## Calculated maximum shift of a host atom, outward shift of the neighbours and defect formation energy for arsenic vacancies

The table lists the maximum shift of a host atom, outward shift of the neighbours and defect formation energy of 11 arsenic vacancies. I calculated all values with PBEsol in the unnamed plane-wave code.

| crystal | crystal structure | defect | max. shift of a host atom (Å) | mean outward shift of neighbours (Å) | defect formation energy (eV) |
|---|---|---|---|---|---|
| Al3GaAs3P | Pm | As vacancy (next to 3 Al and 1 Ga), cell of 31 atoms | 0.387 | -0.313 | 3.59 |
| BaMn2As2 | I4/mmm | As vacancy, cell of 24 atoms | 0.190 | -0.185 | 3.38 |
| Ga4SbAsP2 | I-4 | As vacancy, cell of 39 atoms | 0.749 | -0.225 | 3.24 |
| ThSc3As4 | Pm-3m | As vacancy (next to 4 Sc and 2 Th), cell of 31 atoms | 0.124 | 0.042 | 3.22 |
| Ga3AsN2 | Cmc2_1 | As vacancy, cell of 35 atoms | 0.488 | -0.188 | 3.04 |
| GaInAsP | Pmm2 | As vacancy, cell of 31 atoms | 0.541 | -0.205 | 2.48 |
| AlIn6As7 | Cm | As vacancy (site 2 of 7), cell of 27 atoms | 0.652 | -0.250 | 2.30 |
| Ga2InAs3 | Cm | As vacancy (next to 1 Ga and 3 In), +0.8% biaxial strain in the (10-10) plane, cell of 23 atoms | 0.342 | -0.182 | 2.04 |
| Ga3In2As5 | R3m | As vacancy (site 2 of 5), cell of 39 atoms | 0.452 | -0.247 | 2.00 |
| SrNiAgAs2 | I-4m2 | As vacancy, +2% biaxial strain in the (001) plane, cell of 24 atoms | 0.921 | -0.292 | 0.54 |
| In7Sb2As5 | Immm | As vacancy (site 1 of 3), cell of 27 atoms | 0.237 | 0.195 | 0.24 |

Knowing the maximum shift of a host atom of a crystal in this set says little about its defect formation energy. I split the table into the 5 crystals that contain indium and the others. The mean defect formation energy is 1.81 eV in the first group and 2.83 eV in the second. At the top of the defect formation energy range is the As vacancy in Al3GaAs3P with 3.59 eV, and at the bottom is the As vacancy in In7Sb2As5 with 0.24 eV. All defects here are neutral. Their energies refer to atoms exchanged with the pure elements.